Lattice parameter a and band gap in crystals of space group P3m1, calculated values

Each row gives one of 9 crystals of space group P3m1, with the lattice parameter a and band gap calculated with PBEsol+U in Quantum ESPRESSO.

| crystal | a (Å) | band gap (eV) |
|---|---|---|
| ZnHgSe2 | 4.15 | 0.00 |
| MgZnSeS | 3.97 | 1.67 |
| BaTiTe3 | 4.93 | 0.33 |
| BaTiO3 | 3.57 | 2.31 |
| MgZnO2 | 3.27 | 2.14 |
| BaTiSe3 | 4.57 | 0.66 |
| Zn2BeSeS2 | 3.74 | 2.02 |
| HgZnTe2 | 4.45 | 0.00 |
| ZnHgS2 | 3.96 | 0.38 |

As a rule, the lattice parameter a is smaller where the band gap is larger, with some exceptions. Compared with ZnHgSe2, BaTiSe3 has the larger band gap (0.66 eV against 0.00 eV) and still the larger lattice parameter a (4.57 Å against 4.15 Å). The lattice parameter a ranges from 3.27 Å for MgZnO2 to 4.93 Å for BaTiTe3.